**A look at films that contain sodium through their electron affinity, band gap and surface energy**

The table below lists the electron affinity, band gap and surface energy of 14 films that contain sodium, all calculated with PBEsol in VASP 6.6.1.

\begin{tabular}{lrrrrr}
\hline
crystal & crystal structure & film & electron affinity (eV) & band gap (eV) & surface energy (J/m²) \\
\hline
NaCl(001) & rock salt & 14.0 Å & 1.68 & 5.023 & 0.2 \\
K4NaCl5(010) & Immm & 9.2 Å & 1.31 & 4.937 & 0.1 \\
Na2BrCl(110) & P4/mmm & 8.7 Å & 1.93 & 4.609 & 0.1 \\
Na2SO4(010) & Fddd & 4.9 Å & 1.82 & 4.580 & 0.3 \\
NaLiCl2(11-20) & R-3m & 5.6 Å & 1.80 & 4.373 & 0.4 \\
NaVO3(001) & C2/c & 11.1 Å & 3.90 & 2.946 & 0.4 \\
NaLi2Sc3N3Cl3(010) & Cm & 15.0 Å & 2.10 & 2.876 & 1.1 \\
NaBiF6(001) & Fm-3m & 13.0 Å & 7.04 & 2.861 & 0.1 \\
NaSc2AgO4(010) & C2/m & 8.0 Å & 2.17 & 2.617 & 1.2 \\
KNaSe(110) & half-Heusler & 10.3 Å & 1.94 & 1.908 & 0.2 \\
NaYbS2(11-20) & R-3m & 5.8 Å & 2.83 & 1.773 & 1.0 \\
Cs2NaFeF6(110) & Fm-3m & 6.1 Å & 4.32 & 1.415 & 0.4 \\
NaScZn4N4(100) & P2/m & 5.8 Å & 2.93 & 0.840 & 0.8 \\
NaSbTe2(11-20) & R-3m & 10.9 Å & 4.02 & 0.534 & 0.4 \\
\hline
\end{tabular}

The band gap and the electron affinity are broadly linked in an inverse way, in that crystals with a larger band gap mostly show a smaller electron affinity. The tendency does not hold everywhere. Compared with KNaSe(110), NaVO3(001) has a larger band gap (2.946 eV against 1.908 eV) but a larger electron affinity (3.90 eV against 1.94 eV). The tendency does not hold for NaBiF6(001) and NaScZn4N4(100) either. Here NaBiF6(001) is the crystal with the larger band gap, 2.861 eV as opposed to 0.840 eV, while its electron affinity (7.04 eV) is larger than that of NaScZn4N4(100) (2.93 eV). Of all the crystals in the table, NaBiF6(001) has the largest electron affinity, at 7.04 eV, and K4NaCl5(010) has the smallest, at 1.31 eV. Compare NaLi2Sc3N3Cl3(010) and NaBiF6(001). Their band gap hardly differs, at 2.876 eV and 2.861 eV, while their electron affinity is clearly apart, at 2.10 eV and 7.04 eV.